Computed band gaps across crystals that contain yttrium

For 15 crystals that contain yttrium we calculated the band gaps with MS2 in VASP, and the results are in the table below. Before these calculations, all structures were relaxed with PBE. Keep in mind that the mean atomic mass is worked out from the formula alone.

| crystal | structure | mean atomic mass (u) | band gap (eV) |
|---|---|---|---|
| YPt2Sb2 | I4/mmm | 144.5 | 0.0 |
| YSi | Cmcm | 58.5 | 0.0 |
| YAl2 | cubic Laves | 47.6 | 0.0 |
| YRe2SiC | Cmcm | 100.3 | 0.0 |
| Y2Re4SiGeC2 | Amm2 | 104.7 | 0.0 |
| LaYRu4P4 | C2/m | 75.6 | 0.0 |
| YAg2AuCl6 | Fm-3m | 71.4 | 0.0 |
| YSc2N3 | P-3m1 | 36.8 | 0.3 |
| YSc2Al2N5 | R3m | 30.3 | 0.6 |
| YSc2InN4 | Pmm2 | 43.7 | 1.0 |
| YNbO4 | I4_1md | 41.0 | 3.0 |
| YScO3 | P6_3/mmc | 36.4 | 3.5 |
| YScO3 | P3m1 | 36.4 | 4.0 |
| YScO3 | Pnma | 36.4 | 5.0 |
| LuYAl2O6 | R32 | 41.4 | 5.6 |

If we split the table, the 5 crystals that contain oxygen average 4.2 eV in band gap, and the remaining ones 0.2 eV. There is a rough trend that the mean atomic mass is lower where the band gap is larger. LuYAl2O6 and YSc2Al2N5 go the other way. Although the band gap of LuYAl2O6 (5.6 eV) is larger than that of YSc2Al2N5 (0.6 eV), the mean atomic mass of LuYAl2O6 (41.4 u) is higher than that of YSc2Al2N5 (30.3 u).